# Gap between filled and empty levels, change in volume per atom and distance to the site's neighbours for a set of sulfur-doped crystals that contain tellurium

The table lists the gap between filled and empty levels, change in volume per atom and distance to the site's neighbours of 14 sulfur-doped crystals that contain tellurium, calculated with r2SCAN in VASP.

| crystal | crystal structure | defect | gap between filled and empty levels (eV) | change in volume (%) | mean distance to neighbours (Å) |
|---|---|---|---|---|---|
| Zn4TeSe3 | P-43m | S-doped, cell of 32 atoms | 1.7 | -2.46 | 2.353 |
| Mg2TeSe | Pmn2_1 | S-doped, cell of 32 atoms | 2.7 | -2.47 | 2.485 |
| Ga3CuAs2Te2 | P-4m2 | S-doped, cell of 32 atoms | 0.0 | 0.48 | 2.496 |
| Mg2BeCd2Te5 | R3m | S-doped, cell of 30 atoms | 1.9 | -2.60 | 2.505 |
| MgTe | R3m | S-doped, cell of 24 atoms | 2.8 | -3.26 | 2.522 |
| MgCdTe2 | P3m1 | S-doped, cell of 36 atoms | 1.5 | -1.88 | 2.574 |
| CdTe | zinc blende | S-doped, cell of 32 atoms | 1.1 | -1.95 | 2.595 |
| Cd2TeSe | R3m | S-doped, cell of 28 atoms | 0.6 | -0.86 | 2.599 |
| Hg3Te2Se | I-4m2 | S-doped, cell of 30 atoms | 0.0 | -0.79 | 2.619 |
| Hg4Te3Se | P-43m | S-doped, cell of 32 atoms | 0.0 | -0.72 | 2.624 |
| PdTe2 | Pa-3 | S-doped, cell of 24 atoms | 0.0 | -1.58 | 2.653 |
| GeSn2Te2Se | P3m1 | S-doped, cell of 24 atoms | 0.3 | -1.49 | 3.110 |
| Pb6Te5Se | P2/m | S-doped, cell of 24 atoms | 0.9 | -0.64 | 3.154 |
| Rb2Te | antifluorite | S-doped, cell of 24 atoms | 2.2 | -3.25 | 3.501 |

For the 4 crystals that contain magnesium, the mean gap between filled and empty levels is 2.2 eV. For the rest it is 0.7 eV. Gap between filled and empty levels and change in volume per atom tend to move in opposite directions, a larger gap between filled and empty levels mostly paired with a smaller change in volume per atom. Exceptions exist. For S-doped Pb6Te5Se, the gap between filled and empty levels is 0.9 eV and the change in volume per atom -0.64 %, for S-doped PdTe2 they are 0.0 eV and -1.58 %, so the gap between filled and empty levels of S-doped Pb6Te5Se is larger while its change in volume per atom is larger.